## Calculated mean nearest-neighbour distance and density for crystals of space group Fm-3m

The table below gives the mean nearest-neighbour distance and density of 13 crystals of space group Fm-3m, calculated with PBEsol in VASP. Do not confuse the mean atomic mass with the calculated values. It is taken from the formula.

\begin{tabular}{lrrr}
\hline
crystal & mean nearest-neighbour distance (Å) & mean atomic mass (u) & density (g/cm³) \\
\hline
Ca3In & 3.436 & 59 & 3.124 \\
AgPb3 & 3.258 & 182 & 11.376 \\
K2LuCuI6 & 3.059 & 108 & 4.776 \\
AuMo3 & 2.738 & 121 & 12.736 \\
Zn7Mo & 2.714 & 69 & 8.126 \\
Cs2InCuCl6 & 2.710 & 66 & 4.232 \\
Fe3W & 2.495 & 88 & 12.198 \\
Rb2KScF6 & 2.297 & 37 & 3.348 \\
Na2ScCuF6 & 2.196 & 27 & 3.163 \\
RbKCu2F6 & 2.182 & 37 & 4.637 \\
Ni20Sn3B6 & 2.132 & 55 & 9.004 \\
Ca2ReWO6 & 2.113 & 55 & 7.491 \\
Rb2NbVO6 & 2.099 & 41 & 5.606 \\
\hline
\end{tabular}

As a rule, the crystals with a higher mean atomic mass also have a larger mean nearest-neighbour distance, though the rule is not strict. AuMo3 and Ca3In run against this: AuMo3 has the higher mean atomic mass (121 u against 59 u), yet its mean nearest-neighbour distance is smaller (2.738 Å against 3.436 Å). Another pair that goes against the trend is Ni20Sn3B6 and Rb2KScF6. The mean atomic mass of Ni20Sn3B6 is higher, 55 u versus 37 u, but its mean nearest-neighbour distance of 2.132 Å is smaller than the 2.297 Å of Rb2KScF6. Of all the crystals listed, Ca3In has the largest mean nearest-neighbour distance (3.436 Å) and Rb2NbVO6 the smallest (2.099 Å).

Not every crystal in this list is necessarily one that can be made. Calculations like these do not decide that, and some of the crystals exist only on paper.